We calculated the band gaps of 6 crystals of space group P4/mmm that contain lead with SCAN in GPAW, and the table collects the results. A relaxation with PBE preceded these calculations and fixed the structures. The mean atomic mass is not a result of the calculations. It follows from the formula.

\begin{tabular}{lrr}
\hline
crystal & band gap (eV) & mean atomic mass (u) \\
\hline
SrSnPb2 & 0.00 & 155.2 \\
SrSn2Pb & 0.00 & 133.1 \\
PbBi & 0.00 & 208.1 \\
Pb2SeS & 0.55 & 131.4 \\
Cs2SnPbI6 & 0.97 & 135.3 \\
Cs2SnPbCl6 & 1.69 & 80.4 \\
\hline
\end{tabular}

The mean atomic mass and the band gap tend to move in opposite directions: a higher mean atomic mass usually means a smaller band gap. Cs2SnPbI6 and SrSn2Pb go against this tendency: Cs2SnPbI6 has the higher mean atomic mass (135.3 u against 133.1 u), yet its band gap, 0.97 eV, is larger than that of SrSn2Pb, 0.00 eV. The mean atomic mass hardly separates SrSn2Pb from Cs2SnPbI6 (133.1 u and 135.3 u), while the band gap does: 0.00 eV for SrSn2Pb, 0.97 eV for Cs2SnPbI6.